## Calculated formation energy, effective hole mass and minimum direct gap of crystals that contain magnesium

For 14 crystals that contain magnesium, the table shows the formation energy, effective hole mass and minimum direct gap. These were obtained from LDA calculations in CP2K 2026.2. The mean atomic mass follows directly from the formula. No calculation is needed for it.

| crystal | structure | formation energy (eV/atom) | hole mass (mₑ) | minimum direct gap (eV) | mean atomic mass (u) |
|---|---|---|---|---|---|
| Mg3Pb5Te6Se2 | Cm | -0.50 | 0.51 | 0.683 | 127.0 |
| Mg2ZnCd2Te5 | R3m | -0.55 | 0.23 | 1.042 | 97.7 |
| Mg3Cd5Te6Se2 | R3m | -0.58 | 0.26 | 0.560 | 97.4 |
| Mg3Zn5Te6Se2 | R3m | -0.61 | 0.29 | 0.781 | 82.7 |
| MgHgS2 | P3m1 | -0.84 | 0.23 | 0.600 | 72.3 |
| MgZn3Se4 | R3m | -0.79 | 0.25 | 1.323 | 67.0 |
| Mg3HgS4 | P-4m2 | -1.14 | 0.56 | 1.647 | 50.2 |
| Mg4TeSeS2 | P3m1 | -1.18 | 0.44 | 1.142 | 46.0 |
| Mg3Se2S | Imm2 | -1.26 | 0.90 | 2.446 | 43.8 |
| Mg2SeS | Cm | -1.30 | 0.60 | 2.567 | 39.9 |
| Mg5TeS4 | I4/m | -1.32 | 0.81 | 1.885 | 37.7 |
| MgSn3C4N8 | R-3m | -0.12 | 0.48 | 1.891 | 33.8 |
| MgSiN2 | Pna2_1 | -1.50 | 1.32 | 4.662 | 20.1 |
| Ca3MgC4N8 | R-3m | -1.03 | 0.84 | 3.641 | 19.0 |

The effective hole mass averages 0.88 mₑ over the 3 crystals that contain nitrogen. Over the rest it averages 0.46 mₑ. Most crystals with a larger effective hole mass also have a larger minimum direct gap. The rule is not strict. Mg3Pb5Te6Se2 and MgZn3Se4 go against this tendency. The effective hole mass of Mg3Pb5Te6Se2 is larger, 0.51 mₑ against 0.25 mₑ. Yet its minimum direct gap is smaller, 0.683 eV against 1.323 eV.